### Results for films that contain arsenic, minimum direct gap and ionisation energy

For 18 films that contain arsenic, minimum direct gap and ionisation energy were computed with PBE0@PBE, using GPAW 26.7.0, and are collected below. Relaxation of the structures was done separately, with PBEsol, ahead of these runs.

```
crystal              crystal structure                     film  minimum direct gap (eV)  ionisation energy (eV)
In2SbAs(110)                         –   9 Å, Sb at the surface                    1.861                     5.1
In2AsP(11-20)                     P3m1                    4.2 Å                    3.193                     6.2
Ga5SbAs2P2(010)                     Cm                    8.0 Å                    2.538                     5.7
AlBAs2(11-20)                      R3m                    3.7 Å                    2.920                     6.3
Al2InAsP2(100)                    Imm2                    4.0 Å                    3.467                     6.5
AlIn4As3P2(100)                     C2                   18.7 Å                    2.114                     5.0
Ga3SbAs2(100)                     Imm2                    4.1 Å                    2.882                     5.8
AlGaIn3As5(010)                     Cm                    4.2 Å                    2.893                     5.9
Ga5As2P3(110)                        –  10 Å, As at the surface                    2.891                     5.8
Ga3In2As5(100)                      C2                   18.5 Å                    2.012                     5.4
RbYCdAs2(010)                   Cmc2_1                   22.5 Å                    1.660                     4.2
Al2AsP(11-20)                      R3m                    3.9 Å                    3.657                     6.6
Ga5SbAs4(100)                     Imm2                    4.1 Å                    2.741                     5.9
Ga5In3As2N10(11-20)                  –   8 Å, As at the surface                    2.753                     6.1
InAs(110)                            –  11 Å, As at the surface                    1.765                     5.5
Ga3As2P(11-20)                    P3m1                    7.9 Å                    2.857                     5.8
Al2SbAs(11-20)                    P3m1                    8.4 Å                    2.535                     5.8
AlAs(11-20)                   wurtzite                    4.0 Å                    3.516                     6.5
```

Of all entries, Al2AsP(11-20) comes out with the largest minimum direct gap (3.657 eV) and RbYCdAs2(010) with the smallest minimum direct gap (1.660 eV). As a rule, though with exceptions, the minimum direct gap is larger in crystals whose ionisation energy is higher.

Compared with Ga3SbAs2(100), Ga5SbAs4(100) has a higher ionisation energy, 5.9 eV against 5.8 eV, and nevertheless a smaller minimum direct gap, 2.741 eV against 2.882 eV. Among the 7 crystals that contain aluminium, the mean minimum direct gap comes to 3.015 eV, while the others have a mean of 2.468 eV.